Table of band gap, ionisation energy and electron affinity for films with (010) faces

The following table contains calculated values: the band gap, ionisation energy and electron affinity of 10 films with (010) faces, obtained with BLYP in SIESTA. Before the present calculations, all structures were relaxed with PBEsol.

| crystal | crystal structure | film | band gap (eV) | ionisation energy (eV) | electron affinity (eV) |
|---|---|---|---|---|---|
| TaNO(010) | P2_1/c | 5.0 Å | 0.733 | 2.90 | 2.163 |
| ScAlN2(010) | C2/m | 7.6 Å | 0.713 | 3.31 | 2.602 |
| Ta2WMoN4(010) | Cm | 6.1 Å | 0.178 | 3.38 | 3.197 |
| Sc2AlInN4(010) | Cm | 7.8 Å | 0.491 | 3.50 | 3.010 |
| Ga3SbAs2(010) | Cc | 3.6 Å | 1.532 | 4.71 | 3.175 |
| Na2MnCl4(010) | Pbam | 17.6 Å | 1.760 | 4.79 | 3.028 |
| ZrTiPb2O6(010) | Amm2 | 8.0 Å | 2.801 | 5.03 | 2.228 |
| ZrHfO4(010) | Pmmn | 7.1 Å | 3.478 | 5.53 | 2.047 |
| YTaO4(010) | P2/c | 5.4 Å | 4.686 | 7.28 | 2.599 |
| GeSnO4(010) | Cmmm | 6.6 Å | 1.266 | 7.40 | 6.133 |

- On the whole, the crystals with the larger band gap are also those with the higher ionisation energy.
- Compare ZrTiPb2O6(010) with GeSnO4(010). The band gap is larger for ZrTiPb2O6(010) (2.801 eV, against 1.266 eV), while the ionisation energy of ZrTiPb2O6(010) is lower (5.03 eV, against 7.40 eV).
- Likewise, TaNO(010) has a larger band gap than Ta2WMoN4(010), 0.733 eV as opposed to 0.178 eV, but its ionisation energy of 2.90 eV is lower than that of Ta2WMoN4(010), which is 3.38 eV.
- Of the crystals listed, YTaO4(010) has the largest band gap, 4.686 eV, and Ta2WMoN4(010) the smallest, 0.178 eV.
- Averaged over the 4 crystals that contain nitrogen, the band gap is 0.529 eV. For the remaining crystals the mean is 2.587 eV.